This table gives calculated values of the volume per atom, density and band gap for 11 crystals of space group Fm-3m that contain tin. All values come from r2SCAN calculations run in GPAW.

```
crystal    volume per atom (Å³)  density (g/cm³)  band gap (eV)
Ag2SnBr6                   29.9            5.015            1.1
Mn3Sn                      16.2            7.244            0.0
K2SnBr6                    33.4            3.742            1.6
CaSnF6                     18.7            3.027            6.8
Cu3Sn                      14.1            9.078            0.0
ScTaSn2O6                  13.3            6.986            2.2
Ba2TiSnO6                  13.5            6.627            3.4
In3Sn                      26.6            7.219            0.0
Ni3Sn                      12.6            9.702            0.0
Pd3Sn                      16.2           11.239            0.0
Rb2SnI6                    44.5            4.354            0.3
```

In most cases, the crystals whose density is higher are those whose band gap is smaller. One exception is ScTaSn2O6, whose density of 6.986 g/cm³ is higher than the 4.354 g/cm³ of Rb2SnI6, whilst its band gap, 2.2 eV, is larger than 0.3 eV. A further exception appears when Ba2TiSnO6 is compared with K2SnBr6. The density of Ba2TiSnO6 is higher, at 6.627 g/cm³ versus 3.742 g/cm³, while the band gap of Ba2TiSnO6 is larger, at 3.4 eV versus 1.6 eV.